**Calculated elastic constant C33, transverse speed of sound, density and volume per atom of crystals that contain platinum**

The table below lists the elastic constant C33, transverse speed of sound, density and volume per atom of 7 crystals that contain platinum, all of which were calculated with MACE-MPA-0 in MACE.

| crystal | structure | C33 (GPa) | transverse speed of sound (km/s) | density (g/cm³) | volume per atom (Å³) |
|---|---|---|---|---|---|
| Al2CoPt | P4/mmm | 225.88 | 2.67 | 9.7 | 13.243 |
| YPtSn2 | P4/mmm | 113.14 | 1.73 | 9.7 | 22.284 |
| Co2NiPt | R3m | 346.28 | 2.82 | 12.3 | 12.527 |
| NiCu3Pt2 | P-3m1 | 270.14 | 2.29 | 13.2 | 13.383 |
| CoPdPt | P3m1 | 347.89 | 2.39 | 13.9 | 14.340 |
| Fe2Pd3Pt3 | P4mm | 284.47 | 2.51 | 14.2 | 14.899 |
| Nb2FePt3 | R-3m | 355.06 | 2.73 | 14.3 | 16.003 |

Crystals with a higher density tend to have a higher elastic constant C33 as well, although the trend is not strict. An exception to the trend appears when NiCu3Pt2 is compared with Co2NiPt. The density of NiCu3Pt2, 13.2 g/cm³, is higher than that of Co2NiPt, 12.3 g/cm³, and still its elastic constant C33 is lower, 270.14 GPa against 346.28 GPa. The calculated elastic constant C33 reaches its largest value for Nb2FePt3, namely 355.06 GPa, and its smallest for YPtSn2, namely 113.14 GPa.